Table of density and volume per atom, calculated with HF in VASP 6.6.1, covering 11 crystals with the zinc-blende structure. The column of mean atomic mass was worked out from the formulae, not calculated.

```
crystal  density (g/cm³)  volume per atom (Å³)  mean atomic mass (u)
HgS                  6.9                  27.8                   116
CdTe                 5.4                  37.0                   120
GaAs                 5.1                  23.5                    72
BeTe                 4.9                  23.1                    68
CdS                  4.4                  27.4                    72
GaP                  3.9                  21.3                    50
ZnS                  3.7                  21.7                    49
BN                   3.5                   5.8                    12
MgO                  2.8                  11.8                    20
BeS                  2.3                  15.0                    21
MgS                  2.0                  23.4                    28
```

Range of volume per atom: from 5.8 Å³ for BN up to 37.0 Å³ for CdTe. There is a general tendency here for a larger volume per atom to go with a higher mean atomic mass. The trend fails for MgS and GaP. Although the volume per atom of MgS is larger (23.4 Å³, against 21.3 Å³), its mean atomic mass is lower, at 28 u against 50 u. Moving one element down its group gives ZnS 21.7 Å³, CdS 27.4 Å³, HgS 27.8 Å³, a rise in the volume per atom at every step. Similar volume per atom, different mean atomic mass: GaAs has 23.5 Å³ and 72 u, MgS has 23.4 Å³ and 28 u.